## Calculated minimum optical phonon frequency and mean nearest-neighbour distance for crystals that contain chlorine

For 18 crystals that contain chlorine, we calculated the minimum optical phonon frequency and mean nearest-neighbour distance with MACE-MPA-0, using MACE. The results are collected in the following table. The mean atomic mass in the table is not a calculated result. It follows directly from the formula.

```
crystal,structure,min. optical phonon at Γ (cm⁻¹),mean atomic mass (u),mean nearest-neighbour distance (Å)
Li6HgCl8,Fm-3m,56.0,35.06,2.629
Ga3ClO4,P4/mmm,-183.2,38.58,2.091
NaNbNCl,P-6m2,-109.1,41.34,2.401
Mn2PCl,P-6m2,77.0,44.08,2.461
KNbNCl,P-6m2,-129.5,45.37,2.488
RbVCl3,P6_3/mmc,19.1,48.55,2.697
RbNbNCl,P-6m2,-156.8,56.96,2.480
NaSr2AsCl2,P-6m2,32.9,57.34,3.043
K2HgSnCl6,P4/mmm,-49.0,61.02,2.896
K2Ta2P3Cl3,Amm2,-29.2,63.94,2.659
Y2Ni3SbCl,R3m,59.3,73.01,2.559
CuBiSCl2,Cmcm,-45.2,75.10,2.560
Cd2AsCl,R-3m,-64.1,83.80,2.848
Cs2Sn2Br3Cl3,P-4m2,-92.4,84.93,3.092
In2BrCl,P4/mmm,-42.7,86.25,3.407
PbClF,P4/nmm,33.8,87.22,2.765
Cs2Sn2I3Cl3,P-4m2,-132.4,99.03,3.172
Tl2ICl,P4/mmm,-39.2,142.78,3.446
```

For these crystals, the minimum optical phonon frequency and the mean nearest-neighbour distance appear to be unrelated. Of all crystals here, Ga3ClO4 comes out with the lowest minimum optical phonon frequency, -183.2 cm⁻¹. At the other end is Mn2PCl, with 77.0 cm⁻¹. When a phonon frequency appears with a minus sign, read it as an imaginary frequency. The structure is then not stable in this form. These calculations say nothing about whether every crystal here can be made, and some are known only on paper.